Calculated surface energy, work function and net spin moment per atom of films with (100) faces that contain nickel

Calculated values of surface energy, work function and net spin moment per atom for 12 films with (100) faces that contain nickel are collected in the table. The calculations used PBE in VASP 6.6.1.

| crystal | crystal structure | film | surface energy (J/m²) | work function (eV) | net moment per atom (μB) |
|---|---|---|---|---|---|
| Fe2CoNi(100) | I-4m2 | 7.0 Å | 2.34 | 4.4 | 2.0 |
| MnFeNi2(100) | I-4m2 | 5.3 Å | 2.09 | 4.4 | 2.0 |
| Fe3Ni2(100) | C2/m | 5.8 Å | 2.09 | 4.6 | 1.9 |
| FeCoNi(100) | I4mm | 6.2 Å | 2.31 | 4.3 | 1.8 |
| FeNi(100) | P4/nmm | 7.5 Å | 2.35 | 4.2 | 1.7 |
| Fe2CoNi3(100) | C2 | 4.1 Å | 1.99 | 4.9 | 1.6 |
| FeNi3(100) | I4/mmm | 7.1 Å | 2.28 | 4.7 | 1.2 |
| CoNi3Pt2(100) | C2/m | 19.2 Å | 1.34 | 5.1 | 0.8 |
| Ni2Pt(100) | Immm | 4.0 Å | 2.05 | 4.8 | 0.7 |
| NiPt(100) | C2/m | 13.1 Å | 1.65 | 5.4 | 0.6 |
| LiNiO2(100) | C2/m | 7.2 Å | 0.95 | 6.5 | 0.2 |
| La2NiS4(100) | I4/mmm | 11.7 Å | 0.43 | 5.1 | 0.1 |

On the whole, the crystals with a larger net spin moment per atom are those with a smaller work function, with some exceptions. Fe2CoNi(100) runs against this: its net spin moment per atom is larger than that of FeNi(100) (2.0 μB against 1.7 μB), yet its work function, 4.4 eV, is larger than the 4.2 eV of FeNi(100). For the 7 crystals that contain iron, the mean net spin moment per atom comes to 1.7 μB. The other crystals give a mean of 0.5 μB.